The table lists the band gap and ionisation energy of 13 films with (010) faces. All values were calculated with SCAN in VASP 6.6.1. Structural relaxation had been done with PBEsol before these calculations.

\begin{tabular}{lrrrr}
\hline
crystal & crystal structure & film & band gap (eV) & ionisation energy (eV) \\
\hline
SiGe(010) & Imm2 & 6.5 Å, H-capped & 0.995 & 4.8 \\
Ta2O5(010) & Cmmm & 13.0 Å & 1.262 & 5.9 \\
Na2Zn2S3(010) & P2\_1/c & 3.5 Å & 3.088 & 5.0 \\
Zn3Hg2SeS4(010) & Imm2 & 7.9 Å & 1.189 & 5.5 \\
SrCaH4(010) & Pmc2\_1 & 20.8 Å & 3.291 & 4.1 \\
GaInN2(010) & Cm & 5.0 Å & 0.857 & 5.6 \\
GeSnO4(010) & P2\_1/c & 9.3 Å & 2.221 & 8.6 \\
Al2Ga3Sb4As(010) & Cm & 4.3 Å & 1.351 & 5.1 \\
NaLiSb2Se4(010) & Cm & 8.6 Å & 0.437 & 5.0 \\
YIn2N3(010) & Immm & 9.6 Å & 0.745 & 4.1 \\
GaIn4AsP4(010) & Cm & 8.2 Å & 1.470 & 5.4 \\
HfSiO4(010) & Cmmm & 13.0 Å & 1.952 & 7.6 \\
SrSiN2(010) & P2\_1/c & 10.9 Å & 2.488 & 3.8 \\
\hline
\end{tabular}

The band gap ranges from 0.437 eV for NaLiSb2Se4(010) to 3.291 eV for SrCaH4(010). The band gap and the ionisation energy show no clear relation in this table.